For 19 crystals of two elements, we calculated the degree of spin polarisation near the Fermi level and mean nearest-neighbour distance with PBEsol, running VASP. Here is what came out.

```
crystal	structure	degree of spin polarisation (%)	mean nearest-neighbour distance (Å)
Fe2O3	R-3c	100	1.87
TbAs	rock salt	95	2.88
FeNi	CsCl type	79	2.43
Ni3Pt	Cu3Au type	67	2.55
NiCu	P4/nmm	64	2.45
MnZn	CsCl type	62	2.55
MnPd	CsCl type	55	2.66
NbCo2	CdI2 type	51	2.48
MnAu	CsCl type	50	2.72
FePd3	Cu3Au type	48	2.70
MnPd	WC type	41	2.67
MnTe	rock salt	38	2.79
MoO2	rutile	29	1.99
Fe3Se4	C2/m	23	2.35
CrNi	CsCl type	18	2.46
V2O3	R-3c	11	1.95
GdCu5	P6/mmm	8	2.54
MnNi3	Cu3Au type	5	2.48
TiAs	P6_3/mmc	4	2.54
```

We see no clear relation between the degree of spin polarisation near the Fermi level and the mean nearest-neighbour distance in this table. The degree of spin polarisation near the Fermi level ranges from 4 % for TiAs up to 100 % for Fe2O3.